**Table of density and mean nearest-neighbour distance for crystals that contain aluminium**

For 11 crystals that contain aluminium, the density and mean nearest-neighbour distance were computed with PBE+D3(BJ) using Quantum ESPRESSO 7.5, and the results are collected in the following table. The mean atomic mass listed for each crystal is fixed by its formula rather than computed.

| crystal | structure | density (g/cm³) | mean atomic mass (u) | mean nearest-neighbour distance (Å) |
|---|---|---|---|---|
| AlB7N8 | Cm | 2.3 | 13.4 | 1.46 |
| AlB7N8 | P-6m2 | 2.3 | 13.4 | 1.48 |
| AlB2N3 | P-3m1 | 2.3 | 15.1 | 1.59 |
| Al2GaB3P3N3 | P-62m | 2.8 | 24.3 | 1.83 |
| Al2GaB3As3N3 | P-62m | 3.8 | 35.2 | 1.88 |
| Al2CO | F-43m | 3.0 | 20.5 | 1.90 |
| AlB2P3 | P-3m1 | 2.6 | 23.6 | 2.01 |
| AlBAs2 | P3m1 | 4.4 | 46.9 | 2.20 |
| AlCl3 | C2/m | 2.5 | 33.3 | 2.33 |
| GaAlP2 | P-4m2 | 3.3 | 39.7 | 2.36 |
| AlAuBr2Cl2 | Cm | 4.8 | 75.8 | 2.36 |

The mean nearest-neighbour distances roughly follow the mean atomic masses, with the larger mean nearest-neighbour distances found mostly among the crystals of higher mean atomic mass. A counterexample is Al2GaB3P3N3, whose mean atomic mass (24.3 u) is higher than that of Al2CO (20.5 u) but whose mean nearest-neighbour distance (1.83 Å) is smaller than the value for Al2CO (1.90 Å). Similarly, the results for Al2GaB3As3N3 and AlB2P3 do not fit the tendency. With 35.2 u and 23.6 u, respectively, the mean atomic mass is higher for Al2GaB3As3N3, but the mean nearest-neighbour distance of Al2GaB3As3N3, 1.88 Å, is smaller than that of AlB2P3, 2.01 Å.